For each of the 12 crystals of four elements below, the maximum zone-centre phonon frequency without LO shift, volume per atom, minimum optical phonon frequency and formation energy were calculated with PET-OMAD-S+D3(BJ), using UPET 0.3.1.

| crystal | max. phonon at Γ, no LO shift (cm⁻¹) | volume per atom (Å³) | min. optical phonon at Γ (cm⁻¹) | formation energy (eV/atom) |
|---|---|---|---|---|
| SiGePbN4 (Pm) | 914.24 | 12.60 | 42.37 | −0.03 |
| CdCu2SiTe4 (I-42m) | 364.28 | 26.45 | 35.46 | −0.03 |
| SbAsTe2Se (P2_1/m) | 190.64 | 26.01 | 53.55 | −0.12 |
| Zn2CdHg2Te5 (Imm2) | 191.48 | 30.61 | 10.47 | −0.19 |
| RbZn2AsSe (I-4m2) | 245.47 | 26.91 | −32.17 | −0.32 |
| AlGa2B3N6 (P-6) | 1358.50 | 11.76 | −194.94 | −0.72 |
| ScInBN3 (Cm) | 913.54 | 11.12 | −357.40 | −0.73 |
| Mo4TeSe3S4 (P3m1) | 436.37 | 17.91 | 23.07 | −0.82 |
| ScAl3B4N8 (Pm) | 1332.67 | 8.55 | 157.54 | −1.15 |
| ScAl2InN4 (P-42m) | 671.63 | 12.27 | 172.78 | −1.17 |
| Y2ScGaN4 (Cm) | 624.37 | 12.21 | 94.67 | −1.53 |
| CsRbBa2Cl6 (P4/mmm) | 261.10 | 40.18 | −49.93 | −2.32 |

As a rule, though not always, a higher maximum zone-centre phonon frequency without LO shift comes with a smaller volume per atom. Compare CsRbBa2Cl6 and SbAsTe2Se: the maximum zone-centre phonon frequency without LO shift is higher for CsRbBa2Cl6 (261.10 cm⁻¹ as opposed to 190.64 cm⁻¹), yet the volume per atom of CsRbBa2Cl6 is larger, at 40.18 Å³ against 26.01 Å³. The volume per atom is largest for CsRbBa2Cl6, at 40.18 Å³, and smallest for ScAl3B4N8, at 8.55 Å³. A negative value in this table denotes an imaginary frequency, which indicates that the structure is not stable in this form. Calculations of this kind do not show whether all of these crystals can be made, and some exist only on paper.